Effective hole mass and band gap were calculated for 8 crystals that contain calcium with PBE in CP2K and are collected below. Crystal structures were relaxed with r2SCAN before these calculations. The mean atomic mass needs no calculation and is given from the formula.

| crystal | hole mass (mₑ) | mean atomic mass (u) | band gap (eV) |
|---|---|---|---|
| Ca2TiPbO6 (Amm2) | 1.26 | 43.12 | 1.2 |
| CaMg3Te8 (R-3) | 0.48 | 94.48 | 1.2 |
| SrCaZn4P4 (C2/m) | 0.21 | 51.31 | 0.9 |
| Ca2ZrHfO6 (Fm-3m) | 1.25 | 44.59 | 3.5 |
| BaCaZr2O6 (Cmcm) | 2.29 | 45.59 | 3.5 |
| CaZrIn2O6 (R32) | 1.47 | 45.69 | 2.7 |
| CaCd3C4O12 (P-1) | 2.92 | 30.87 | 3.1 |
| CaAl2C2 (P-3m1) | 0.47 | 23.61 | 0.8 |

Of all entries, CaCd3C4O12 has the largest effective hole mass and SrCaZn4P4 the smallest (2.92 mₑ and 0.21 mₑ). In most rows a larger effective hole mass goes with a larger band gap. CaZrIn2O6 and Ca2ZrHfO6 go against the trend. Effective hole mass: 1.47 mₑ and 1.25 mₑ. Band gap: 2.7 eV and 3.5 eV, so the band gap of CaZrIn2O6 is smaller. Ca2TiPbO6 and Ca2ZrHfO6: nearly equal effective hole mass (1.26 mₑ, 1.25 mₑ), clearly different band gap (1.2 eV, 3.5 eV). The 5 crystals that contain oxygen average 1.84 mₑ in effective hole mass. The others average 0.39 mₑ.